For 13 crystals that contain hafnium, the table gives the mean nearest-neighbour distances as calculated with PET-OMAD-S. The calculations were run in UPET. The mean atomic mass follows from the formula of each crystal, so it is known before any calculation is run.

```
crystal     structure  mean nearest-neighbour distance (Å)  mean atomic mass (u)
HfSiO4          P-4m2                                1.867                    45
HfTiO4         I4_1/a                                1.889                    48
HfTi2Si3C6         Cm                                1.942                    36
Hf3GeO8         P-4m2                                1.992                    61
HfVWC2            R3m                                2.124                    87
HfTiCN           R-3m                                2.184                    63
HfNbN2         P4/mmm                                2.219                    75
Hf2TaC2N         P3m1                                2.232                    96
ZrHfC2           C2/m                                2.313                    73
HfTi2WSi4          Pm                                2.496                    71
Zr3HfSi3Ge         Pm                                2.603                    76
HfTiGe2        P2_1/m                                2.609                    93
HfTiGe2          Pmma                                2.682                    93
```

In this table, a larger mean nearest-neighbour distance mostly goes along with a higher mean atomic mass. This does not hold for HfTi2WSi4 and HfVWC2. Although HfTi2WSi4 has the larger mean nearest-neighbour distance of the two (2.496 Å against 2.124 Å), its mean atomic mass is lower, at 71 u against 87 u. A further exception concerns Zr3HfSi3Ge and Hf2TaC2N. Zr3HfSi3Ge has the larger mean nearest-neighbour distance of the two (2.603 Å against 2.232 Å), yet its mean atomic mass of 76 u is lower than the 96 u of Hf2TaC2N.